The table below lists the maximum atomic spin moment, maximum gap near the Fermi level and distance to the site's neighbours of 9 point defects in crystals that contain tin. All values were calculated with PBEsol in VASP.

| crystal | crystal structure | defect | max. spin moment of an atom (μB) | max. gap near the Fermi level (eV) | mean distance to neighbours (Å) |
|---|---|---|---|---|---|
| Si3SnO8 | C2 | In-doped, cell of 24 atoms | 0.13 | 3.15 | 2.013 |
| SnPS3 | – | 25% Tl, sheet | 0.19 | 1.42 | 3.180 |
| SnS2 | – | As-doped, sheet, cell of 36 atoms | 0.20 | 1.03 | 2.712 |
| Sr2SnS4 | Ama2 | 12.5% Cl | 0.24 | 1.04 | 2.928 |
| MgZnGeSnO6 | R3 | Ag-doped, cell of 40 atoms | 0.42 | 1.07 | 2.248 |
| Mg2GeSnN4 | Pc | 12.5% Cu | 0.46 | 0.93 | 2.059 |
| SnSiO4 | C222_1 | N-doped, cell of 24 atoms | 0.56 | 1.64 | 1.765 |
| ZnSnO3 | R3c | Cu-doped, cell of 40 atoms | 0.61 | 0.56 | 2.030 |
| MgFe2SnO6 | R3 | Na-doped, cell of 40 atoms | 3.66 | 0.35 | 2.265 |

When we compare maximum gap near the Fermi level and maximum atomic spin moment, we find that they tend to move in opposite directions: a larger maximum gap near the Fermi level mostly goes with a smaller maximum atomic spin moment. Not every crystal fits this picture. For N-doped SnSiO4 the maximum gap near the Fermi level is 1.64 eV, which is larger than the 1.03 eV of As-doped SnS2, but for As-doped SnS2 the maximum atomic spin moment is 0.20 μB, and that of N-doped SnSiO4, 0.56 μB, is larger.